Computed maximum gap near the Fermi level and change in volume per atom across fluorine-doped crystals

Here are 10 fluorine-doped crystals, with their maximum gap near the Fermi level and change in volume per atom as calculated with r2SCAN+rVV10 using the unnamed plane-wave code.

| crystal | crystal structure | defect | max. gap near the Fermi level (eV) | change in volume (%) |
|---|---|---|---|---|
| MgZn3O4 | P-4m2 | F-doped, cell of 32 atoms | 1.512 | 1.86 |
| CaCO3 | R-3c | F-doped, cell of 40 atoms | 4.521 | 0.34 |
| LuScAl2O6 | P-3m1 | F-doped, cell of 30 atoms | 4.511 | 1.09 |
| FeSbO4 | Cmmm | F-doped, cell of 24 atoms | 1.137 | 1.64 |
| Ni2SiO4 | spinel | F-doped, cell of 28 atoms | 1.013 | 1.97 |
| SiO2 | P4_2/mnm | F-doped, cell of 24 atoms | 4.986 | 4.43 |
| CrIn2TeO8 | Cmmm | F-doped, cell of 24 atoms | 0.608 | 0.90 |
| WMoO6 | Pm | F-doped, +3% biaxial strain in the (001) plane, cell of 32 atoms | 1.801 | 0.53 |
| CrO3 | Ama2 | F-doped, cell of 32 atoms | 1.653 | 0.06 |
| Ga2O3 | Ia-3 | F-doped, cell of 40 atoms | 2.949 | 1.92 |

Set side by side, the changes in volume per atom and maximum gaps near the Fermi level in the table do not follow each other in any obvious way. Looking at change in volume per atom alone, F-doped SiO2 leads with 4.43 %, and F-doped CrO3 trails with 0.06 %.